**Crystals of space group C2/m that contain tungsten: Young's modulus and density of states near the Fermi level from calculation**

Each of the 11 crystals of space group C2/m that contain tungsten in this table has its Young's modulus and density of states near the Fermi level from a PBEsol calculation run in the unnamed plane-wave code.

```
crystal	Young's modulus (GPa)	DOS within 0.2 eV of the Fermi level (states/eV per atom)
W2MoSi6	457.86	0.085
CrWSi4	437.97	0.127
VW2Si6	410.96	0.317
TaW6	379.96	0.393
NbW4Mo	368.40	0.410
Cr5W2	342.49	0.702
TiTa2CrW2	258.99	0.444
Zr2Ta2ReW	207.60	0.613
Zr2Cr2ReW	206.41	0.593
Zr2Nb2ReW	187.90	0.626
Zr2V2ReW	176.24	0.803
```

At the top stands W2MoSi6, whose Young's modulus of 457.86 GPa is the highest in the table. At the other end lies Zr2V2ReW, at 176.24 GPa. Where the Young's modulus is higher, the density of states near the Fermi level is usually lower. One pair that goes against it is Cr5W2 and Zr2Cr2ReW. Although Cr5W2 has the higher Young's modulus, 342.49 GPa compared with 206.41 GPa, its density of states near the Fermi level of 0.702 states/eV per atom is higher than the 0.593 states/eV per atom of Zr2Cr2ReW. Among the 4 crystals that contain rhenium, the mean Young's modulus is 194.54 GPa, compared with 379.52 GPa among the others. Some of the crystals in this list exist only on paper, and calculations of this kind do not reveal which of them can be made.